Table of density of states near the Fermi level and work function, films with (001) faces

For 7 films with (001) faces, the density of states near the Fermi level and work function were calculated with PBEsol in GPAW 26.7.0. The values are given below. Geometries: relaxed earlier with PBE.

```
crystal        crystal structure                    film  DOS within 0.2 eV of the Fermi level (states/eV per atom)  work function (eV)
HfC(001)               rock salt                  20.9 Å                                                      0.117               4.176
HfP(001)               rock salt                  15.7 Å                                                      0.399               3.836
PtSi(001)                   Pnma                   9.0 Å                                                      0.401               4.853
GaPt(001)                  P2_13                   5.0 Å                                                      0.452               4.881
CaSi(001)                      –  8 Å, Ca at the surface                                                      0.484               3.432
CoNiSiGe(001)               P2_1                  13.8 Å                                                      0.497               4.581
Fe(001)                      bcc                   5.7 Å                                                      1.422               4.054
```

Fe(001) has the highest density of states near the Fermi level (1.422 states/eV per atom) and HfC(001) the lowest density of states near the Fermi level (0.117 states/eV per atom). Sorting by the density of states near the Fermi level gives no clear ordering of the work function. HfP(001) (density of states near the Fermi level 0.399 states/eV per atom, work function 3.836 eV) and PtSi(001) (density of states near the Fermi level 0.401 states/eV per atom, work function 4.853 eV) match in the one property but not in the other.